### Computed ionisation energy, electron affinity and minimum direct gap across films with (100) faces

The table below lists ionisation energy, electron affinity and minimum direct gap for 15 films with (100) faces. All values were calculated with r2SCAN in the unnamed code. Before the calculations, the structures were relaxed using PBE.

| crystal | crystal structure | film | ionisation energy (eV) | electron affinity (eV) | minimum direct gap (eV) |
|---|---|---|---|---|---|
| TiWO5(100) | Pmn2_1 | 5.7 Å | 7.423 | 5.222 | 2.82 |
| SrCaTi2O6(100) | I-42m | 10.9 Å | 6.495 | 3.521 | 2.97 |
| SrTiO3(100) | I4/mcm | 11.1 Å | 6.476 | 3.582 | 2.92 |
| Al2O3(100) | Pbcn | 10.6 Å | 6.410 | 1.756 | 4.67 |
| Li3PSe2S2(100) | P-42_1m | 6.2 Å | 6.179 | 3.375 | 2.86 |
| MgZn3Cd2O6(100) | C2 | 5.1 Å | 5.688 | 4.034 | 1.65 |
| BiSbSe3(100) | Pnma | 5.8 Å | 5.613 | 4.433 | 1.51 |
| In5AsP4(100) | Imm2 | 6.4 Å | 5.369 | 4.445 | 1.13 |
| GaIn2As2N(100) | Imm2 | 5.9 Å | 5.095 | 4.181 | 1.03 |
| Si2GeC(100) | Pmn2_1 | 10.0 Å | 5.029 | 4.520 | 0.73 |
| Ge4Sn(100) | C2/m | 6.1 Å, H-capped | 4.950 | 3.612 | 1.34 |
| SiGe2Pb(100) | Pmn2_1 | 8.4 Å | 4.761 | 4.479 | 0.46 |
| GaIn4Bi5(100) | I-4m2 | 4.8 Å | 4.580 | 3.877 | 0.70 |
| Pb6Te2SeS3(100) | C2/m | 6.6 Å | 4.572 | 4.330 | 0.49 |
| In3Cu5O4(100) | P2 | 4.5 Å | 4.402 | 3.879 | 0.52 |

The minimum direct gap is largest for Al2O3(100) (4.67 eV) and smallest for SiGe2Pb(100) (0.46 eV). Crystals with a higher ionisation energy tend to have a larger minimum direct gap as well. TiWO5(100) and Al2O3(100) go against this trend: TiWO5(100) has the higher ionisation energy of the two (7.423 eV against 6.410 eV), yet its minimum direct gap is smaller (2.82 eV against 4.67 eV).